Computed longitudinal speed of sound and minimum optical phonon frequency for crystals of space group R-3m

This table gives the longitudinal speed of sound and minimum optical phonon frequency of 11 crystals of space group R-3m. All values were calculated with PBE using CP2K 2026.2.

| crystal | longitudinal speed of sound (km/s) | min. optical phonon at Γ (cm⁻¹) |
|---|---|---|
| LiSbS2 | 4.62 | 36.73 |
| SiC | 11.72 | 202.99 |
| Ta2CS | 5.23 | 150.05 |
| LiScS2 | 6.26 | 181.29 |
| NaScF4 | 5.63 | 119.62 |
| Pb7Se3S4 | 3.45 | 22.74 |
| LiGaS2 | 5.59 | 131.78 |
| Al2PN | 7.65 | 175.87 |
| Li6BiSb | 3.87 | 55.59 |
| ZrTaGe2 | 4.81 | 122.24 |
| Sn3PbS4 | 4.15 | −46.53 |

The minimum optical phonon frequency ranges from −46.53 cm⁻¹ for Sn3PbS4 to 202.99 cm⁻¹ for SiC. The minimum optical phonon frequency and the longitudinal speed of sound mostly rise together in this table: a higher minimum optical phonon frequency usually goes with a higher longitudinal speed of sound. For Ta2CS and NaScF4, the trend is reversed: Ta2CS has the higher minimum optical phonon frequency of the two (150.05 cm⁻¹ and 119.62 cm⁻¹), but the longitudinal speed of sound of Ta2CS (5.23 km/s) is lower than that of NaScF4 (5.63 km/s). A negative frequency in the table below marks an imaginary mode, which means the structure is unstable in the form considered here.